### Calculated mean nearest-neighbour distance and work function for films with (110) faces that contain zinc

For 11 films with (110) faces that contain zinc, the mean nearest-neighbour distance and work function were calculated with PBE, using Quantum ESPRESSO. The results are collected in the table that follows.

```
crystal         crystal structure                     film  mean nearest-neighbour distance (Å)  work function (eV)
ZnCu(110)               CsCl type                    6.3 Å                                 2.55                 4.6
BaHfZn2(110)               P4/mmm                    5.0 Å                                 2.88                 2.8
ZnO(110)                rock salt                   10.7 Å                                 2.09                 5.1
Mn2ZnAl(110)               P4/mmm                    3.9 Å                                 2.61                 4.3
Li3Zn2Al5(110)                  –  11 Å, Zn at the surface                                 2.72                 4.2
ZnNi(110)                  P4/mmm                   11.5 Å                                 2.49                 4.5
SrHfZn2(110)               P4/mmm                    4.9 Å                                 2.85                 3.1
Ti2ZnPd(110)                 P4mm                    4.5 Å                                 2.59                 4.2
Ti2ZnPt(110)                 P4mm                    4.6 Å                                 2.60                 4.3
Zn2NiCu(110)               P4/mmm                    5.8 Å                                 2.49                 4.4
Mn3Zn2Al(110)              P4/mmm                    5.8 Å                                 2.61                 4.3
```

Crystals with a larger work function tend, on the whole, to have a smaller mean nearest-neighbour distance. The trend fails for Mn2ZnAl(110) against Ti2ZnPd(110): Mn2ZnAl(110) leads in work function (4.3 eV against 4.2 eV), but its mean nearest-neighbour distance is larger (2.61 Å against 2.59 Å). The mean nearest-neighbour distance ranges from 2.09 Å for ZnO(110) to 2.88 Å for BaHfZn2(110).